### Point defects in crystals that contain oxygen: maximum shift of a host atom and defect formation energy

Here are maximum shift of a host atom and defect formation energy for 17 point defects in crystals that contain oxygen. Every value was calculated with PET-OMat-S, using UPET.

<table>
<tr><th>crystal</th><th>crystal structure</th><th>defect</th><th>max. shift of a host atom (Å)</th><th>defect formation energy (eV)</th></tr>
<tr><td>ZrTiO4</td><td>Pnc2</td><td>Ti vacancy, cell of 23 atoms</td><td>0.638</td><td>15.14</td></tr>
<tr><td>BaSrTi2O6</td><td>P4mm</td><td>Ti vacancy (6-fold site), cell of 39 atoms</td><td>0.468</td><td>14.00</td></tr>
<tr><td>SiGeO4</td><td>Cmmm</td><td>Si vacancy, cell of 47 atoms</td><td>0.212</td><td>13.92</td></tr>
<tr><td>Mg3B2O6</td><td>Pnnm</td><td>Mg vacancy (site 1 of 2), cell of 43 atoms</td><td>0.181</td><td>8.92</td></tr>
<tr><td>MgO</td><td>P6_3/mmc</td><td>Mg vacancy, cell of 31 atoms</td><td>0.152</td><td>8.07</td></tr>
<tr><td>GaIn2BiO6</td><td>R3</td><td>In vacancy (site 1 of 2), cell of 29 atoms</td><td>0.460</td><td>5.38</td></tr>
<tr><td>ZnO</td><td>zinc blende</td><td>Zn interstitial, cell of 33 atoms</td><td>0.217</td><td>3.70</td></tr>
<tr><td>RbHf2AlS5O</td><td>Amm2</td><td>S vacancy (next to 1 Al), cell of 29 atoms</td><td>0.286</td><td>3.10</td></tr>
<tr><td>ScNbSi2O8</td><td>I-4m2</td><td>Nb-on-Si antisite (site 2 of 2), cell of 36 atoms</td><td>0.196</td><td>2.72</td></tr>
<tr><td>Bi4BrCl3O4</td><td>Amm2</td><td>Br interstitial, cell of 25 atoms</td><td>2.555</td><td>1.61</td></tr>
<tr><td>MgGaInO4</td><td>R3m</td><td>H interstitial, cell of 29 atoms</td><td>0.440</td><td>1.26</td></tr>
<tr><td>CsKTl2O2</td><td>P-1</td><td>Cs interstitial, cell of 37 atoms</td><td>2.938</td><td>1.14</td></tr>
<tr><td>BaTiSi3O9</td><td>P-6c2</td><td>H interstitial, cell of 29 atoms</td><td>0.281</td><td>0.95</td></tr>
<tr><td>SnSiO4</td><td>C222_1</td><td>H interstitial, cell of 25 atoms</td><td>0.606</td><td>0.45</td></tr>
<tr><td>SrTaO3</td><td>cubic perovskite</td><td>Ta vacancy, cell of 39 atoms</td><td>0.318</td><td>−0.12</td></tr>
<tr><td>Al2GaInO6</td><td>R3</td><td>Ga-on-In antisite, cell of 40 atoms</td><td>0.164</td><td>−0.73</td></tr>
<tr><td>CdAg2O4</td><td>I4_1/amd</td><td>H interstitial, cell of 29 atoms</td><td>0.387</td><td>−1.28</td></tr>
</table>

For the Mg vacancy in MgO the maximum shift of a host atom is 0.152 Å, the smallest in the set, whereas the Cs interstitial in CsKTl2O2 reaches 2.938 Å, the largest. In this table, defect formation energy and maximum shift of a host atom don't appear to be related in any clear way. Energies refer to neutral defects, with atoms exchanged with the pure elements.